Listed here are the distance to the site's neighbours and change in volume per atom of 10 rhenium-doped crystals, each value calculated with MACE-MPA-0+D3(BJ) in MACE 0.3.16.

| crystal | crystal structure | defect | mean distance to neighbours (Å) | change in volume (%) |
|---|---|---|---|---|
| Mo4Te3Se2S3 | P3m1 | Re-doped, cell of 36 atoms | 2.615 | -0.3 |
| Mo4SeS7 | Pm | Re-doped, cell of 24 atoms | 2.392 | 1.2 |
| MoS2 | P6_3/mmc | Re-doped, cell of 24 atoms | 2.389 | 1.4 |
| ZnS | wurtzite | Re-doped, cell of 48 atoms | 2.268 | -0.2 |
| WMo3S8 | Pmm2 | Re-doped, cell of 24 atoms | 2.387 | 1.5 |
| WMoSe2S2 | P3m1 | Re-doped, cell of 24 atoms | 2.447 | 0.6 |
| Mo2Se3S | P3m1 | Re-doped, cell of 24 atoms | 2.508 | -0.1 |
| Mo2TeS3 | Imm2 | Re-doped, cell of 24 atoms | 2.601 | 0.7 |
| Mo2SeS3 | P-6m2 | Re-doped, cell of 36 atoms | 2.458 | 0.3 |
| InP | wurtzite | Re-doped, cell of 36 atoms | 2.332 | -1.9 |

In this table the largest distance to the site's neighbours belongs to Re-doped Mo4Te3Se2S3, with 2.615 Å, and the smallest distance to the site's neighbours to Re-doped ZnS, with 2.268 Å. Knowing the distance to the site's neighbours of a crystal in this table tells little about its change in volume per atom.